The mean nearest-neighbour distance, electron affinity, band gap and ionisation energy given here for 7 films that contain oxygen are results of r2SCAN calculations run in VASP 6.6.1.

| crystal | crystal structure | film | mean nearest-neighbour distance (Å) | electron affinity (eV) | band gap (eV) | ionisation energy (eV) |
|---|---|---|---|---|---|---|
| Sc2O3(0001) | R-3c | 4.8 Å | 1.9558 | 1.114 | 3.0 | 4.08 |
| HfO2(100) | P4_2/nmc | 7.1 Å | 2.0039 | 1.784 | 4.3 | 6.12 |
| Cu2O(111) | Pn-3m | 7.2 Å | 1.8385 | 4.130 | 0.7 | 4.88 |
| SiO2(0001) | P3_221 | 10.9 Å | 1.5889 | 4.240 | 4.5 | 8.69 |
| V2O5(010) | Pmmn | 5.8 Å | 1.7007 | 5.175 | 1.7 | 6.92 |
| GeO2(0001) | P3_221 | 7.6 Å | 1.7533 | 5.204 | 3.4 | 8.60 |
| LiGaPb2O6(10-10) | P-31m | 14.0 Å | 1.9743 | 6.066 | 0.5 | 6.59 |

- In general, the ionisation energy is lower where the mean nearest-neighbour distance is larger.
- HfO2(100) has a larger mean nearest-neighbour distance than Sc2O3(0001), 2.0039 Å against 1.9558 Å. Its ionisation energy is nevertheless higher, 6.12 eV against 4.08 eV.
- Among these crystals, the mean nearest-neighbour distance is largest for HfO2(100) (2.0039 Å) and smallest for SiO2(0001) (1.5889 Å).